The table lists the maximum atomic spin moment, formation energy and volume per atom of 8 crystals of space group P-1, calculated with PBE+U in VASP. The mean atomic mass is not a result of the calculations but follows directly from the chemical formula.

```
crystal      max. spin moment of an atom (μB)  formation energy (eV/atom)  volume per atom (Å³)  mean atomic mass (u)
V4Mn3Fe2O18                              4.20                      -2.030                 11.43                    28
V3Co2AgO8                                2.69                      -1.842                 11.57                    36
V2FeCoO6                                 3.72                      -2.017                 11.74                    31
NaMn2Si3O9                               4.35                      -2.759                 11.77                    24
Sr2MnS3O9                                4.63                      -2.352                 15.62                    31
KFeGe3O8                                 4.26                      -2.067                 16.77                    34
KMnTl2F6                                 3.83                      -2.586                 18.68                    62
CsMnMo2O8                                3.83                      -2.144                 20.12                    42
```

- The smallest maximum atomic spin moment in the table is that of V3Co2AgO8 (2.69 μB), and the largest maximum atomic spin moment is that of Sr2MnS3O9 (4.63 μB).
- In most cases, the maximum atomic spin moment is smaller where the formation energy is higher.
- KFeGe3O8 and KMnTl2F6 run counter to this trend. The formation energy is -2.067 eV/atom for KFeGe3O8 and -2.586 eV/atom for KMnTl2F6, whereas the maximum atomic spin moment is 4.26 μB and 3.83 μB, so that the maximum atomic spin moment of KFeGe3O8 is larger despite its higher formation energy.
- A mean maximum atomic spin moment of 3.54 μB is found for the 3 crystals that contain vanadium, against 4.18 μB for the rest.

Whether each of these crystals can actually be made is not shown by such calculations. Some are known only on paper.